The following table holds 15 films with (010) faces. For each of them the minimum direct gap and surface energy were calculated with r2SCAN+rVV10, and the program used was the unnamed code.

| crystal | crystal structure | film | minimum direct gap (eV) | surface energy (J/m²) |
|---|---|---|---|---|
| ScAlN2(010) | Pna2_1 | 6.8 Å | 2.89 | 2.1 |
| CoP2(010) | P2_1/c | 11.1 Å | 0.45 | 2.1 |
| Na2GaCoO4(010) | C2/m | 7.3 Å | 0.65 | 1.9 |
| HfO2(010) | Pnma | 4.9 Å | 5.24 | 1.4 |
| Sn3PbO8(010) | Cmmm | 10.4 Å | 0.71 | 1.4 |
| ScIn2Cu3O6(010) | C2/m | 4.9 Å | 0.95 | 1.3 |
| SrW2O6(010) | C2/m | 4.4 Å | 3.17 | 1.3 |
| PbO2(010) | Pbcn | 11.9 Å | 0.59 | 1.3 |
| TaInO4(010) | P2/c | 11.6 Å | 3.81 | 1.2 |
| AlGaIn3P5(010) | Cm | 6.0 Å | 1.06 | 1.0 |
| Nb2O5(010) | Pmmn | 19.3 Å | 2.24 | 1.0 |
| LaTaO4(010) | P2/c | 17.0 Å | 4.45 | 0.9 |
| HgP4(010) | P2_1/c | 10.4 Å | 0.69 | 0.8 |
| TaVO5(010) | P2_1/m | 3.7 Å | 2.26 | 0.7 |
| NbVO5(010) | Cm | 7.4 Å | 2.38 | 0.6 |

In this table, the minimum direct gap and the surface energy show no clear relation to each other. The mean minimum direct gap is 3.51 eV for the 3 crystals that contain tantalum and 1.75 eV for all the others.